Here we compare 15 crystals that contain arsenic in terms of their bulk modulus and minimum optical phonon frequency. The values were computed with PET-OMat-S, using UPET 0.3.1. The mean atomic mass column needs no calculation, since it is fixed by the formula of each crystal.

| crystal | bulk modulus (GPa) | min. optical phonon at Γ (cm⁻¹) | mean atomic mass (u) |
|---|---|---|---|
| Nb2GaAsS4 (P-3m1) | 71.43 | -38 | 57 |
| Cu2AuAsS4 (P-42m) | 70.21 | 31 | 66 |
| GaInBiAs (R3m) | 40.74 | 34 | 117 |
| Ga2In4As5N (C2) | 58.34 | 44 | 82 |
| In2B3Sb3As2 (Cm) | 51.69 | 45 | 78 |
| Fe2SbAs (Amm2) | 101.93 | 46 | 77 |
| Mn3Pd3AsP2 (P-6) | 94.85 | 54 | 69 |
| Al2GaAs2N (P3m1) | 75.39 | 58 | 48 |
| AlGa2SbAs2 (Imm2) | 54.79 | 61 | 73 |
| Al3Ga3As2N4 (Pmm2) | 117.85 | 68 | 41 |
| VMoAs2 (P3m1) | 153.75 | 101 | 74 |
| Ru4AsP (P4mm) | 226.51 | 104 | 85 |
| Ni2AsPS2 (P2_1) | 105.66 | 121 | 48 |
| Nb3AsP2 (Fdd2) | 176.02 | 127 | 69 |
| Mo2AsP (Pmc2_1) | 173.72 | 131 | 74 |

As a rule, crystals with a higher minimum optical phonon frequency also tend to have a higher bulk modulus, though the tendency is not strict. The tendency breaks down for In2B3Sb3As2 and Nb2GaAsS4: In2B3Sb3As2 has the higher minimum optical phonon frequency of the two (45 cm⁻¹ against -38 cm⁻¹), yet its bulk modulus (51.69 GPa) is lower than that of Nb2GaAsS4 (71.43 GPa). The 5 crystals that contain phosphorus have a mean bulk modulus of 155.35 GPa, the others one of 79.61 GPa.

By convention, imaginary phonon frequencies are reported as negative numbers, as in the table here. Any such entry means that the structure is not stable in the given form.